### Table of change in volume per atom and distance to the site's neighbours for point defects in crystals that contain zirconium

For 10 point defects in crystals that contain zirconium, the change in volume per atom and distance to the site's neighbours were calculated with MACE-MPA-0, using MACE 0.3.16. The results are given in the table below.

<table>
<tr><th>crystal</th><th>crystal structure</th><th>defect</th><th>change in volume (%)</th><th>mean distance to neighbours (Å)</th></tr>
<tr><td>Ba2ZrO4</td><td>I4/mmm</td><td>Cs-doped, cell of 35 atoms</td><td>0.4</td><td>3.08</td></tr>
<tr><td>Zr3Ti2Si3</td><td>P6_3/mcm</td><td>12.5% Hf</td><td>0.8</td><td>2.77</td></tr>
<tr><td>BaZrO3</td><td>I4/mcm</td><td>As-doped, cell of 30 atoms</td><td>4.4</td><td>2.48</td></tr>
<tr><td>Zr4C3N</td><td>R-3m</td><td>B-doped, cell of 32 atoms</td><td>1.2</td><td>2.38</td></tr>
<tr><td>ZrHfN2</td><td>P4/nmm</td><td>12.5% Sn</td><td>0.9</td><td>2.31</td></tr>
<tr><td>ZrTaNb2N4</td><td>P3m1</td><td>Sb-doped, −2.4% biaxial strain in the (0001) plane, cell of 32 atoms</td><td>1.6</td><td>2.28</td></tr>
<tr><td>ZrTiCN</td><td>R3m</td><td>Hf-doped, cell of 28 atoms</td><td>-0.3</td><td>2.27</td></tr>
<tr><td>Zr2Ti3N5</td><td>R-3m</td><td>20% O</td><td>1.2</td><td>2.25</td></tr>
<tr><td>Ba2ZrTiO6</td><td>Pmm2</td><td>In-doped, cell of 40 atoms</td><td>1.5</td><td>2.19</td></tr>
<tr><td>ZrHfO4</td><td>P2_1</td><td>6.25% N</td><td>0.5</td><td>2.09</td></tr>
</table>

Of all crystals listed, As-doped BaZrO3 has the largest change in volume per atom (4.4 %), while Hf-doped ZrTiCN has the smallest (-0.3 %). In this set of crystals, the change in volume per atom does not follow the distance to the site's neighbours in any recognizable way.